# Computed minimum optical phonon frequency, maximum zone-centre phonon frequency without LO shift, density and mean nearest-neighbour distance of crystals of space group P4/nmm

For 12 crystals of space group P4/nmm, the minimum optical phonon frequency, maximum zone-centre phonon frequency without LO shift, density and mean nearest-neighbour distance given below were calculated with PET-MAD-S 1.6 using UPET 0.3.1.

```json
[
  {"crystal": "TaPdGe", "min. optical phonon at Γ (cm⁻¹)": 87.77, "max. phonon at Γ, no LO shift (cm⁻¹)": 233.73, "density (g/cm³)": 11.93, "mean nearest-neighbour distance (Å)": 2.594},
  {"crystal": "YInPt2P", "min. optical phonon at Γ (cm⁻¹)": -37.20, "max. phonon at Γ, no LO shift (cm⁻¹)": 307.88, "density (g/cm³)": 10.62, "mean nearest-neighbour distance (Å)": 2.648},
  {"crystal": "NbPdGe", "min. optical phonon at Γ (cm⁻¹)": 88.33, "max. phonon at Γ, no LO shift (cm⁻¹)": 273.52, "density (g/cm³)": 9.04, "mean nearest-neighbour distance (Å)": 2.593},
  {"crystal": "VPdGe", "min. optical phonon at Γ (cm⁻¹)": 88.32, "max. phonon at Γ, no LO shift (cm⁻¹)": 301.89, "density (g/cm³)": 8.64, "mean nearest-neighbour distance (Å)": 2.556},
  {"crystal": "NbCrN", "min. optical phonon at Γ (cm⁻¹)": 139.84, "max. phonon at Γ, no LO shift (cm⁻¹)": 623.13, "density (g/cm³)": 7.87, "mean nearest-neighbour distance (Å)": 2.077},
  {"crystal": "TiAg", "min. optical phonon at Γ (cm⁻¹)": 99.25, "max. phonon at Γ, no LO shift (cm⁻¹)": 308.58, "density (g/cm³)": 7.50, "mean nearest-neighbour distance (Å)": 2.849},
  {"crystal": "TiCu", "min. optical phonon at Γ (cm⁻¹)": 175.85, "max. phonon at Γ, no LO shift (cm⁻¹)": 304.55, "density (g/cm³)": 6.54, "mean nearest-neighbour distance (Å)": 2.582},
  {"crystal": "LiBe2GePb", "min. optical phonon at Γ (cm⁻¹)": 21.91, "max. phonon at Γ, no LO shift (cm⁻¹)": 540.99, "density (g/cm³)": 6.03, "mean nearest-neighbour distance (Å)": 2.545},
  {"crystal": "NbAlC", "min. optical phonon at Γ (cm⁻¹)": 148.24, "max. phonon at Γ, no LO shift (cm⁻¹)": 733.27, "density (g/cm³)": 5.71, "mean nearest-neighbour distance (Å)": 2.030},
  {"crystal": "ZrSiS", "min. optical phonon at Γ (cm⁻¹)": 133.28, "max. phonon at Γ, no LO shift (cm⁻¹)": 324.63, "density (g/cm³)": 4.90, "mean nearest-neighbour distance (Å)": 2.612},
  {"crystal": "MgCuP", "min. optical phonon at Γ (cm⁻¹)": 112.89, "max. phonon at Γ, no LO shift (cm⁻¹)": 347.14, "density (g/cm³)": 4.42, "mean nearest-neighbour distance (Å)": 2.484},
  {"crystal": "SrMgF4", "min. optical phonon at Γ (cm⁻¹)": -127.98, "max. phonon at Γ, no LO shift (cm⁻¹)": 463.88, "density (g/cm³)": 4.01, "mean nearest-neighbour distance (Å)": 2.302}
]
```

The maximum zone-centre phonon frequency without LO shift and the mean nearest-neighbour distance tend to move in opposite directions: a higher maximum zone-centre phonon frequency without LO shift usually means a smaller mean nearest-neighbour distance. The tendency does not hold for TiAg and NbPdGe. Although TiAg has the higher maximum zone-centre phonon frequency without LO shift, 308.58 cm⁻¹ compared with 273.52 cm⁻¹, its mean nearest-neighbour distance of 2.849 Å is larger than the 2.593 Å of NbPdGe. One element descends its group in the series VPdGe 301.89 cm⁻¹, NbPdGe 273.52 cm⁻¹, TaPdGe 233.73 cm⁻¹, and the maximum zone-centre phonon frequency without LO shift becomes smaller at each step. Of all entries, NbAlC has the highest maximum zone-centre phonon frequency without LO shift (733.27 cm⁻¹) and TaPdGe has the lowest (233.73 cm⁻¹). Averaged over the 3 crystals that contain niobium, the maximum zone-centre phonon frequency without LO shift is 543.31 cm⁻¹. For the remaining crystals the mean is 348.14 cm⁻¹.

The phonon table lists imaginary frequencies as negative values. Where such values appear, the structure cannot be stable in the form used for the calculation.